Listed here are the density of states near the Fermi level, density and lattice parameter a of 7 crystals of space group P2_13, as obtained from PBE calculations run in CP2K 2026.2. The mean atomic mass is given by the formula of each crystal and was not computed.

| crystal | mean atomic mass (u) | DOS within 0.2 eV of the Fermi level (states/eV per atom) | density (g/cm³) | a (Å) |
|---|---|---|---|---|
| NiSi | 43.4 | 0.348 | 6.262 | 4.5152 |
| AlNi | 42.8 | 0.309 | 5.741 | 4.6279 |
| PdSi | 67.3 | 0.330 | 7.640 | 4.8900 |
| PtSi | 111.6 | 0.226 | 12.169 | 4.9571 |
| GaPt | 132.4 | 0.227 | 14.271 | 4.9765 |
| MoGe | 84.3 | 0.756 | 8.886 | 5.0134 |
| MgPt | 109.7 | 0.416 | 10.908 | 5.1120 |

There is a tendency for the lattice parameter a to be larger when the mean atomic mass is higher. One exception is PtSi. Its mean atomic mass is higher than that of MoGe (111.6 u against 84.3 u), and still its lattice parameter a, at 4.9571 Å, is smaller than that of MoGe, at 5.0134 Å.

We also find the tendency broken for GaPt relative to MgPt. Even though the mean atomic mass of GaPt is higher (132.4 u, against 109.7 u for MgPt), the computed lattice parameter a of GaPt, 4.9765 Å, is smaller than the 5.1120 Å obtained for MgPt. The series NiSi 4.5152 Å, PdSi 4.8900 Å, PtSi 4.9571 Å replaces one element by the next heavier member of its group each time. The lattice parameter a grows with every replacement. Averaged over the 3 crystals that contain platinum, the lattice parameter a is 5.0152 Å. The remaining crystals give a mean of 4.7616 Å.